### Results for crystals of the CsCl type that contain rhodium: volume per atom and formation energy

Listed below are 7 crystals of the CsCl type that contain rhodium together with their volume per atom and formation energy, as calculated with PET-MAD-S 1.6 using UPET. The mean atomic mass follows from the chemical formula, so it does not depend on the calculations.

| crystal | volume per atom (Å³) | mean atomic mass (u) | formation energy (eV/atom) |
|---|---|---|---|
| AlRh | 13.241 | 65 | -1.1686 |
| GaRh | 13.460 | 86 | -0.7445 |
| MgRh | 14.706 | 64 | -0.4838 |
| TiRh | 14.807 | 75 | -0.7914 |
| InRh | 16.498 | 109 | -0.5236 |
| ZrRh | 17.952 | 97 | -0.8105 |
| YRh | 19.919 | 96 | -0.9091 |

In general, a higher mean atomic mass goes with a larger volume per atom, although the trend is not strict. The comparison of InRh with YRh departs from the trend: the mean atomic mass is 109 u for InRh and 96 u for YRh, but the volume per atom is 16.498 Å³ and 19.919 Å³, so InRh has the smaller value. The series AlRh 13.241 Å³, GaRh 13.460 Å³, InRh 16.498 Å³ differs in only one element, taken from successive rows of the same group. The volume per atom rises at each step. Among these crystals, YRh has the largest volume per atom, at 19.919 Å³, and AlRh the smallest, at 13.241 Å³.